**Density of states near the Fermi level and maximum atomic spin moment of films that contain vanadium**

Listed below are 9 films that contain vanadium together with their density of states near the Fermi level and maximum atomic spin moment, each obtained from an r2SCAN calculation in VASP 6.6.1. The crystal structures were relaxed beforehand with PBEsol, a different method from the one used for the values here.

| crystal | crystal structure | film | DOS within 0.2 eV of the Fermi level (states/eV per atom) | max. spin moment of an atom (μB) |
|---|---|---|---|---|
| VO2(100) | P4_2/mnm | 11.3 Å | 0.330 | 1.4 |
| VPd3(100) | I4/mmm | 5.7 Å | 0.844 | 1.9 |
| Zr2VN3(010) | Immm | 4.5 Å | 0.439 | 1.6 |
| V3CoRu2(110) | – | 13 Å, Co at the surface | 1.003 | 1.6 |
| VGeSn(010) | Fdd2 | 6.7 Å | 0.794 | 2.3 |
| VSi2(0001) | – | 8 Å, V at the surface | 0.356 | 1.3 |
| VC(11-20) | WC type | 5.6 Å | 0.535 | 0.7 |
| VMo2Si5Ge(010) | Cm | 6.8 Å | 0.473 | 1.5 |
| VPt3(100) | I4/mmm | 3.8 Å | 0.959 | 1.2 |

The largest maximum atomic spin moment in the table belongs to VGeSn(010) (2.3 μB). The smallest maximum atomic spin moment belongs to VC(11-20) (0.7 μB). There is no evident trend linking the maximum atomic spin moment to the density of states near the Fermi level across these entries.